For 7 indium-doped crystals, the table gives the substitution energy, change in volume per atom, maximum gap near the Fermi level and distance to the site's neighbours obtained from PBE+D3(BJ) calculations in VASP 6.6.1.

```
crystal,crystal structure,defect,substitution energy (eV),change in volume (%),max. gap near the Fermi level (eV),mean distance to neighbours (Å)
W2SeS3,P3m1,"In-doped, cell of 24 atoms",5.02,3.51,0.4,2.55
WMoS4,Pmma,"In-doped, cell of 24 atoms",5.58,3.48,0.4,2.54
MoSe2,P6_3/mmc,"In-doped, cell of 24 atoms",4.55,2.90,0.4,2.69
MgAl2SiO6,P-3m1,"In-doped, cell of 40 atoms",4.55,0.74,2.8,2.13
HfSe2,CdI2 type,"In-doped, −1.5% biaxial strain in the (0001) plane, cell of 27 atoms",3.59,0.35,0.3,2.75
ZrSn2Se5S,P3m1,"In-doped, cell of 36 atoms",0.48,-0.23,0.3,2.74
PtSnS4,P3m1,"In-doped, cell of 36 atoms",0.70,-1.79,0.7,2.61
```

Taken over the whole table, a smaller distance to the site's neighbours is mostly found together with a larger maximum gap near the Fermi level. With a maximum gap near the Fermi level of 0.7 eV, In-doped PtSnS4 exceeds In-doped WMoS4 (0.4 eV) in this respect, yet the distance to the site's neighbours of In-doped PtSnS4, 2.61 Å, is larger than that of In-doped WMoS4, 2.54 Å. All defects are taken as neutral, with energies referred to atoms exchanged with the pure elements.